Here are the calculated net spin moment per atom and band gap for 7 crystals that contain nickel, obtained with HSE06 in the unnamed code. The geometries come from a prior relaxation with PBE. For completeness: the mean atomic mass is derived from the formula alone.

| crystal | structure | mean atomic mass (u) | net moment per atom (μB) | band gap (eV) |
|---|---|---|---|---|
| AlNi2O4 | spinel | 29.77 | 0.429 | 0.00 |
| KNiF3 | cubic perovskite | 30.96 | 0.000 | 6.20 |
| NiSnPF | P4/mmm | 56.84 | 0.299 | 0.00 |
| ZnNiO2 | P1 | 39.02 | 0.000 | 2.33 |
| ZrNiF6 | Fm-3m | 32.99 | 0.250 | 6.32 |
| CoNi3O6 | R3 | 33.10 | 0.300 | 0.00 |
| Sr2NiWO6 | I4/m | 51.38 | 0.200 | 3.92 |

Crystals with a larger net spin moment per atom mostly have a smaller band gap, though not without exceptions. Not every pair follows the tendency. ZrNiF6 has a larger net spin moment per atom than ZnNiO2 (0.250 μB against 0.000 μB), yet its band gap of 6.32 eV is larger than the 2.33 eV of ZnNiO2.